**Table of density, formation energy and volume per atom for crystals of four elements**

Calculated density, formation energy and volume per atom are given here for 12 crystals of four elements. The method is PBEsol, and the program is VASP 6.6.1.

```
crystal,structure,density (g/cm³),formation energy (eV/atom),volume per atom (Å³)
CoPt2RuSi8,P4mm,7.286,-0.50,14.716
La2Al3Ga3Pt4,P6/mmm,10.272,-0.92,18.163
ScGaIn2Sb4,P3m1,5.186,-0.13,33.276
NiPdIrSi6,Imm2,6.645,-0.46,14.601
Zr2CrMo5N8,P2/m,8.508,-0.85,10.079
Sc6SnB2Sb,P4/mmm,4.553,-0.67,19.397
TiTaNb2Co4,Amm2,10.108,-0.22,13.355
HfTi2NbO8,Cm,5.290,-3.14,12.952
AlAg2BSe4,I-4,5.545,-0.31,21.316
CaSiSnO5,C2/c,4.509,-2.62,12.286
Ga4CdSb4S,R3m,5.430,-0.21,27.839
CdHgAs2P2,C222,6.213,0.00,23.379
```

Of the crystals in the table, ScGaIn2Sb4 has the largest volume per atom, at 33.276 Å³. The smallest volume per atom belongs to Zr2CrMo5N8, at 10.079 Å³. The formation energy and the volume per atom tend to rise together in this table. One exception is TiTaNb2Co4. Its formation energy of −0.22 eV/atom exceeds the −0.67 eV/atom of Sc6SnB2Sb. Its volume per atom, 13.355 Å³, is nevertheless smaller than the 19.397 Å³ of Sc6SnB2Sb. Split the table by whether the crystals contain antimony. The 3 that do have a mean volume per atom of 26.837 Å³. The others have a mean of 15.650 Å³.